**Results for crystals of two elements: density, elastic constant C12, mean nearest-neighbour distance and elastic constant C11**

The table lists density, elastic constant C12, mean nearest-neighbour distance and elastic constant C11 for 11 crystals of two elements, calculated with SevenNet-0+D3(BJ) in SevenNet.

| crystal | structure | density (g/cm³) | C12 (GPa) | mean nearest-neighbour distance (Å) | C11 (GPa) |
|---|---|---|---|---|---|
| KBr | rock salt | 2.81 | 3 | 3.2755 | 40.87 |
| Cu2Se | Pn-3m | 4.90 | 54 | 2.2473 | 50.70 |
| Bi2Se3 | R3m | 7.66 | 36 | 2.9015 | 63.82 |
| CdCl2 | CdI2 type | 3.95 | 19 | 2.6588 | 49.76 |
| CdI2 | R-3m | 5.69 | 17 | 3.0029 | 37.27 |
| Sn3N4 | I-43d | 6.48 | 65 | 2.0669 | 102.17 |
| BeO | zinc blende | 3.04 | 172 | 1.6434 | 351.80 |
| HfSe2 | CdI2 type | 7.73 | 31 | 2.6702 | 99.80 |
| HgTe | zinc blende | 7.73 | 37 | 2.8400 | 43.94 |
| Cu2O | Pn-3m | 6.27 | 120 | 1.8325 | 120.04 |
| InN | wurtzite | 6.80 | 98 | 2.1671 | 191.38 |

In most cases a higher elastic constant C12 comes with a smaller mean nearest-neighbour distance. Not every pair follows this. For Bi2Se3 the elastic constant C12 is 36 GPa, for CdCl2 it is 19 GPa, yet the mean nearest-neighbour distance of Bi2Se3, at 2.9015 Å, is larger than the 2.6588 Å of CdCl2. KBr has the largest mean nearest-neighbour distance (3.2755 Å), BeO the smallest (1.6434 Å).